Listed below are the volume per atom, formation energy and density of 6 crystals of space group I4/mmm that contain phosphorus, as calculated with PBEsol using CP2K 2026.2. The mean atomic mass is not a calculated quantity. It follows directly from the chemical formula.

```json
[
  {"crystal": "Mg2ZnP2", "volume per atom (Å³)": 21.3, "formation energy (eV/atom)": -0.269, "mean atomic mass (u)": 35.19, "density (g/cm³)": 2.75},
  {"crystal": "Sr4P2O", "volume per atom (Å³)": 26.2, "formation energy (eV/atom)": -1.582, "mean atomic mass (u)": 61.20, "density (g/cm³)": 3.89},
  {"crystal": "SrRh2P2", "volume per atom (Å³)": 18.1, "formation energy (eV/atom)": -0.868, "mean atomic mass (u)": 71.08, "density (g/cm³)": 6.52},
  {"crystal": "SrPd2P2", "volume per atom (Å³)": 17.4, "formation energy (eV/atom)": -0.852, "mean atomic mass (u)": 72.48, "density (g/cm³)": 6.93},
  {"crystal": "Hf2Nb2PC2N", "volume per atom (Å³)": 12.8, "formation energy (eV/atom)": -0.894, "mean atomic mass (u)": 76.47, "density (g/cm³)": 9.92},
  {"crystal": "Hf2TiP2O", "volume per atom (Å³)": 15.3, "formation energy (eV/atom)": -1.536, "mean atomic mass (u)": 80.47, "density (g/cm³)": 8.71}
]
```

Where the volume per atom is larger, the density is mostly lower. Counter to this tendency, the density of Sr4P2O (3.89 g/cm³) is higher than that of Mg2ZnP2 (2.75 g/cm³), even though the volume per atom of Sr4P2O is larger (26.2 Å³ vs 21.3 Å³). Sr4P2O is denser than Mg2ZnP2 even though more volume is occupied per atom in Sr4P2O. This follows from the mean atomic mass, which is 61.20 u for Sr4P2O and 35.19 u for Mg2ZnP2. Among the crystals in the table, 3 contain strontium. Their mean volume per atom is 20.6 Å³, while that of the others is 16.5 Å³. The largest volume per atom in the table is found for Sr4P2O, at 26.2 Å³, and the smallest for Hf2Nb2PC2N, at 12.8 Å³.